Density of states near the Fermi level and surface energy computed for films with (0001) faces

This table contains calculated values of density of states near the Fermi level and surface energy for 9 films with (0001) faces. The calculations used PBEsol and were carried out in GPAW 26.7.0.

```
crystal          crystal structure    film  DOS within 0.2 eV of the Fermi level (states/eV per atom)  surface energy (J/m²)
Nb2WMo2(0001)                 R-3m   9.2 Å                                                       0.90                    3.5
Sb(0001)                      R-3m   7.3 Å                                                       0.10                    0.3
Ru(0001)                       hcp   6.4 Å                                                       0.91                    2.9
Ga4In2Au3(0001)              P-3m1  10.8 Å                                                       0.36                    0.7
NbSi2(0001)                 P6_222   6.6 Å                                                       0.89                    2.5
InAu3O2(0001)                 R-3m  10.1 Å                                                       0.03                    0.2
GaFe3(0001)               P6_3/mmc   8.2 Å                                                       0.85                    2.1
Pd(0001)                  P6_3/mmc   4.5 Å                                                       2.35                    1.6
Pb(0001)                       hcp   8.7 Å                                                       0.87                    0.4
```

The data show a tendency for a higher density of states near the Fermi level to go with a higher surface energy. Pd(0001) and Nb2WMo2(0001) deviate from this tendency. Pd(0001) has the higher density of states near the Fermi level of the two (2.35 states/eV per atom against 0.90 states/eV per atom), yet its surface energy is lower than that of Nb2WMo2(0001) (1.6 J/m² against 3.5 J/m²). Surface energy ranges from 0.2 J/m² for InAu3O2(0001) to 3.5 J/m² for Nb2WMo2(0001).